Calculated mean nearest-neighbour distances of crystals of space group Imm2

Listed here are the mean nearest-neighbour distances of 10 crystals of space group Imm2, as obtained from PBE calculations run in GPAW 26.7.0. Mind that the mean atomic mass is not calculated here. It is fixed by the chemical formula.

```
crystal,mean nearest-neighbour distance (Å),mean atomic mass (u)
TaNbSbAs,2.67,117.6
GaIn2SbAs2,2.64,95.2
Ta2GeSe,2.63,128.4
Ga2InSb2As,2.60,95.5
TaNbAsP,2.56,94.9
MgCd2S3,2.50,57.6
Ga3AsP2,2.41,57.7
BeCd2SeS2,2.29,62.8
ScAl2InO6,1.95,31.0
Si4SnC5,1.92,29.1
```

- Of the crystals in the table, TaNbSbAs has the largest mean nearest-neighbour distance (2.67 Å) and Si4SnC5 the smallest (1.92 Å).
- In most cases, the crystals with a larger mean nearest-neighbour distance are also those with a higher mean atomic mass.
- One exception is MgCd2S3. Its mean nearest-neighbour distance is larger than that of BeCd2SeS2 (2.50 Å against 2.29 Å), and still its mean atomic mass, at 57.6 u, is lower than that of BeCd2SeS2, at 62.8 u.